Here we collect 9 crystals that contain cobalt. For each, the mean nearest-neighbour distance, net spin moment per atom and c-axis Drude plasma energy were calculated with PBEsol, using VASP 6.6.1.

```json
[
  {"crystal": "FeCoPt2", "structure": "I-4m2", "mean nearest-neighbour distance (Å)": 2.6437, "net moment per atom (μB)": 1.33, "c-axis Drude plasma energy (eV)": 5.3},
  {"crystal": "InCo2Ni", "structure": "I4/mmm", "mean nearest-neighbour distance (Å)": 2.5934, "net moment per atom (μB)": 0.75, "c-axis Drude plasma energy (eV)": 5.8},
  {"crystal": "CoNi2Cu", "structure": "R3m", "mean nearest-neighbour distance (Å)": 2.4390, "net moment per atom (μB)": 0.65, "c-axis Drude plasma energy (eV)": 5.4},
  {"crystal": "Al2Co2Cu", "structure": "R3m", "mean nearest-neighbour distance (Å)": 2.4684, "net moment per atom (μB)": 0.57, "c-axis Drude plasma energy (eV)": 5.2},
  {"crystal": "AlCoCu2", "structure": "R-3m", "mean nearest-neighbour distance (Å)": 2.5329, "net moment per atom (μB)": 0.42, "c-axis Drude plasma energy (eV)": 5.5},
  {"crystal": "InCoAu2", "structure": "P3m1", "mean nearest-neighbour distance (Å)": 2.6977, "net moment per atom (μB)": 0.38, "c-axis Drude plasma energy (eV)": 5.2},
  {"crystal": "CoCu3", "structure": "R-3m", "mean nearest-neighbour distance (Å)": 2.4888, "net moment per atom (μB)": 0.37, "c-axis Drude plasma energy (eV)": 6.3},
  {"crystal": "Al2CoCu", "structure": "R3m", "mean nearest-neighbour distance (Å)": 2.4650, "net moment per atom (μB)": 0.23, "c-axis Drude plasma energy (eV)": 5.6},
  {"crystal": "AlCoNiCu", "structure": "I-4m2", "mean nearest-neighbour distance (Å)": 2.4965, "net moment per atom (μB)": 0.22, "c-axis Drude plasma energy (eV)": 5.0}
]
```

Among these crystals, CoCu3 has the highest c-axis Drude plasma energy, at 6.3 eV, and AlCoNiCu the lowest c-axis Drude plasma energy, at 5.0 eV. In this table, the mean nearest-neighbour distance and the c-axis Drude plasma energy show no clear relation to each other. CoCu3 and AlCoNiCu have nearly the same mean nearest-neighbour distance (2.4888 Å and 2.4965 Å), yet their values of c-axis Drude plasma energy differ clearly: 6.3 eV against 5.0 eV.